## Calculated electron affinity, minimum direct gap and ionisation energy of films with (100) faces

For 10 films with (100) faces, electron affinity, minimum direct gap and ionisation energy were calculated with PBEsol in VASP and are tabulated below.

```
crystal          crystal structure             film  electron affinity (eV)  minimum direct gap (eV)  ionisation energy (eV)
GeSn4Te5(100)                   I4           14.7 Å                   3.886                      0.5                     4.3
Si2Ge3Sn(100)                I-4m2  8.1 Å, H-capped                   3.547                      0.8                     4.4
CdCu2SiTe4(100)              I-42m           15.2 Å                   4.622                      0.7                     5.2
Ag2Se(100)              P2_12_12_1            4.5 Å                   4.234                      1.3                     5.5
KCdSb(100)                  P4/nmm           19.2 Å                   2.987                      0.3                     3.3
LaScO3(100)                   Pnma           11.5 Å                   2.028                      3.7                     5.6
In5Bi2P3(100)                I-4m2            8.8 Å                   4.162                      0.2                     4.3
Si2Sn(100)                I4_1/amd  8.2 Å, H-capped                   3.748                      0.6                     4.4
Al5Sb2P3(100)                I-4m2            8.1 Å                   4.374                      0.8                     4.9
AlGa2As3(100)                 Imm2            8.1 Å                   4.150                      1.2                     5.1
```

A higher ionisation energy mostly goes with a larger minimum direct gap. An exception: CdCu2SiTe4(100) has the higher ionisation energy (5.2 eV against 4.4 eV for Si2Ge3Sn(100)) but a smaller minimum direct gap (0.7 eV against 0.8 eV).